Using VASP with r2SCAN, density and volume per atom were calculated for 12 crystals of two elements. The table gives the results. The mean atomic mass is not a calculated result. It follows directly from the formula.

```json
[
  {"crystal": "NbH", "structure": "I4/mmm", "mean atomic mass (u)": 47, "density (g/cm³)": 7.8, "volume per atom (Å³)": 10.1},
  {"crystal": "FeSi", "structure": "CsCl type", "mean atomic mass (u)": 42, "density (g/cm³)": 6.9, "volume per atom (Å³)": 10.2},
  {"crystal": "MgCu2", "structure": "cubic Laves", "mean atomic mass (u)": 50, "density (g/cm³)": 6.0, "volume per atom (Å³)": 14.1},
  {"crystal": "MoS", "structure": "CsCl type", "mean atomic mass (u)": 64, "density (g/cm³)": 7.0, "volume per atom (Å³)": 15.2},
  {"crystal": "PdGe", "structure": "CsCl type", "mean atomic mass (u)": 90, "density (g/cm³)": 9.6, "volume per atom (Å³)": 15.5},
  {"crystal": "MoSb", "structure": "CsCl type", "mean atomic mass (u)": 109, "density (g/cm³)": 10.0, "volume per atom (Å³)": 18.0},
  {"crystal": "GaAs", "structure": "P4/mmm", "mean atomic mass (u)": 72, "density (g/cm³)": 6.4, "volume per atom (Å³)": 18.9},
  {"crystal": "Ti3Se4", "structure": "P6_3/m", "mean atomic mass (u)": 66, "density (g/cm³)": 5.0, "volume per atom (Å³)": 21.7},
  {"crystal": "Al2Ru", "structure": "Pn-3m", "mean atomic mass (u)": 52, "density (g/cm³)": 3.4, "volume per atom (Å³)": 25.2},
  {"crystal": "NaCr", "structure": "CsCl type", "mean atomic mass (u)": 37, "density (g/cm³)": 2.5, "volume per atom (Å³)": 25.4},
  {"crystal": "GeSn5", "structure": "P3m1", "mean atomic mass (u)": 111, "density (g/cm³)": 5.5, "volume per atom (Å³)": 33.2},
  {"crystal": "SnTe", "structure": "zinc blende", "mean atomic mass (u)": 123, "density (g/cm³)": 4.4, "volume per atom (Å³)": 46.0}
]
```

Between NaCr (2.5 g/cm³) and MoSb (10.0 g/cm³) lies the whole spread of density in this table. In general, the volume per atom falls as the density rises, with a few departures. Not every pair fits. MoSb has 10.0 g/cm³ for the density and FeSi has 6.9 g/cm³, but the volume per atom of MoSb (18.0 Å³) is larger than that of FeSi (10.2 Å³). Mean atomic mass of MoSb is 109 u, against 42 u for FeSi. That is why MoSb is the denser of the two even with more room per atom. Density is mean atomic mass over volume per atom.